Values: elastic constant C13, maximum zone-centre phonon frequency without LO shift and elastic constant C33 of 11 crystals of space group P-4m2 that contain fluorine, obtained from PET-MAD-S 1.6 calculations run in UPET 0.3.1. The mean atomic mass follows directly from the formula.

```
crystal     C13 (GPa)  max. phonon at Γ, no LO shift (cm⁻¹)  mean atomic mass (u)  C33 (GPa)
Ba2CdSe2F2      35.11                                 284.8                  83.3      59.92
Sr2CdSe2F2      37.00                                 311.8                  69.1      81.92
Y3Si2F          62.18                                 337.2                  57.0      94.07
Ca2CdSe2F2      39.46                                 338.9                  55.5      97.47
LuNbN2F2        59.49                                 596.5                  55.6     217.96
LuSbN2F2        51.09                                 604.8                  60.5     164.43
Cu2NF           95.28                                 664.0                  40.0     256.04
ZrHfN2F2       106.90                                 671.3                  56.0     453.47
Al3Cu3N2F6      74.17                                 692.6                  29.5     145.42
Co2NF          173.02                                 798.0                  37.7     377.76
Ni2NF          130.19                                 843.7                  37.6     369.68
```

Crystals with a higher elastic constant C13 mostly have a higher elastic constant C33 as well. The trend fails for Y3Si2F against LuSbN2F2. With the higher elastic constant C13 (62.18 GPa against 51.09 GPa), Y3Si2F has the lower elastic constant C33 (94.07 GPa against 164.43 GPa). The same holds for Al3Cu3N2F6 relative to LuNbN2F2: with 74.17 GPa against 59.49 GPa, Al3Cu3N2F6 has the higher elastic constant C13, and its elastic constant C33 is nevertheless lower, at 145.42 GPa against 217.96 GPa. ZrHfN2F2 has the highest elastic constant C33 in the table, 453.47 GPa, and Ba2CdSe2F2 the lowest, 59.92 GPa. The 7 crystals that contain nitrogen have a mean elastic constant C33 of 283.54 GPa, the others one of 83.34 GPa.